Listed here are 8 crystals that contain lanthanum with their minimum optical phonon frequency, density, maximum zone-centre phonon frequency without LO shift and band gap, all calculated at the r2SCAN level using the unnamed plane-wave code.

| crystal | min. optical phonon at Γ (cm⁻¹) | density (g/cm³) | max. phonon at Γ, no LO shift (cm⁻¹) | band gap (eV) |
|---|---|---|---|---|
| LaBO3 (Pnma) | 102 | 5.30 | 1378 | 5.3 |
| LaPO4 (I4_1/amd) | 106 | 4.69 | 1025 | 5.5 |
| LaTaO4 (C2/c) | 99 | 7.69 | 803 | 4.6 |
| LaIn2BiO6 (R32) | -136 | 8.00 | 641 | 2.3 |
| La4CdS6O (P6_3mc) | 39 | 5.33 | 375 | 2.7 |
| LaPd2Si3 (P6/mmm) | 37 | 7.00 | 332 | 0.0 |
| La3ScGe3 (P-6m2) | 69 | 5.57 | 249 | 0.0 |
| La2Pb (P6_3/mmc) | -74 | 8.11 | 107 | 0.0 |

Averaged over the 5 crystals that contain oxygen, the band gap is 4.1 eV. For the others it is 0.0 eV. The maximum zone-centre phonon frequency without LO shift generally follows the band gap: where one is larger, the other is usually higher. Compare LaPO4 and LaBO3: 5.5 eV against 5.3 eV for the band gap, but 1025 cm⁻¹ against 1378 cm⁻¹ for the maximum zone-centre phonon frequency without LO shift, so the maximum zone-centre phonon frequency without LO shift of LaPO4 is lower despite its larger band gap.

The phonon frequencies below give imaginary modes as negative values. Such a mode means the structure cannot be stable in this form.